## Results for point defects in crystals that contain boron: density of states near the Fermi level, substitution energy and distance to the site's neighbours

The following table holds density of states near the Fermi level, substitution energy and distance to the site's neighbours of 12 point defects in crystals that contain boron, as computed with PBEsol in VASP 6.6.1.

| crystal | crystal structure | defect | DOS within 0.4 eV of the Fermi level (states/eV per atom) | substitution energy (eV) | mean distance to neighbours (Å) |
|---|---|---|---|---|---|
| HfTiB4 | P6/mmm | Ag-doped, cell of 24 atoms | 0.166 | 6.57 | 2.453 |
| Cr2AlB2 | Cmmm | Cd-doped, +1% biaxial strain in the (100) plane, cell of 25 atoms | 0.600 | 2.33 | 2.344 |
| AlBSb2 | R3m | Ga-doped, cell of 28 atoms | 0.095 | -0.15 | 2.574 |
| NbMoB4 | Pmmm | O-doped, cell of 24 atoms | 0.370 | 0.17 | 1.988 |
| B4PN3 | Cm | Si-doped, cell of 40 atoms | 0.082 | 7.03 | 1.879 |
| Mn2Co21B6 | Fm-3m | Pd-doped, cell of 29 atoms | 1.133 | 0.34 | 2.509 |
| MoB | Cmcm | Mn-doped, cell of 28 atoms | 0.451 | 0.42 | 2.281 |
| YB2C2 | P4/mbm | Sc-doped, cell of 40 atoms | 0.170 | 0.56 | 2.646 |
| ZrTaB4 | P6/mmm | W-doped, cell of 24 atoms | 0.280 | 2.99 | 2.475 |
| InBP2 | R3m | Al-doped, cell of 28 atoms | 0.101 | -1.39 | 2.306 |
| CdSnB4 | Pmmm | Li-doped, cell of 24 atoms | 0.253 | -1.73 | 2.635 |
| Ta3B4 | Immm | Ti-doped, cell of 35 atoms | 0.258 | -1.11 | 2.429 |

We find no clear link between the distance to the site's neighbours and the substitution energy for these crystals.